In VASP, with PBE, the band gaps were calculated for 12 crystals of space group Cmmm that contain oxygen, and the table reports the results. Before these calculations, all structures were relaxed with PBEsol. The column of mean atomic mass needs no calculation, since it follows from the formula.

| crystal | band gap (eV) | mean atomic mass (u) |
|---|---|---|
| ZrHfO4 | 3.72 | 56 |
| HfSnO4 | 2.39 | 60 |
| Ta2O5 | 2.21 | 63 |
| Ba2SrTi3O9 | 1.81 | 43 |
| NbGaO4 | 1.63 | 38 |
| Ge3SnO8 | 1.21 | 39 |
| TiSiO4 | 1.09 | 23 |
| NbRuW2O8 | 0.00 | 57 |
| HfNbO4 | 0.00 | 56 |
| NbRuO4 | 0.00 | 43 |
| W2MoS6O3 | 0.00 | 59 |
| NaNb2O5 | 0.00 | 36 |

Of the entries, 5 contain niobium, and their mean band gap is 0.33 eV, compared with 1.78 eV for the remaining crystals. Between the band gap and the mean atomic mass, no clear relation can be seen in these results.

With PBE, calculated band gaps usually come out smaller than measured values.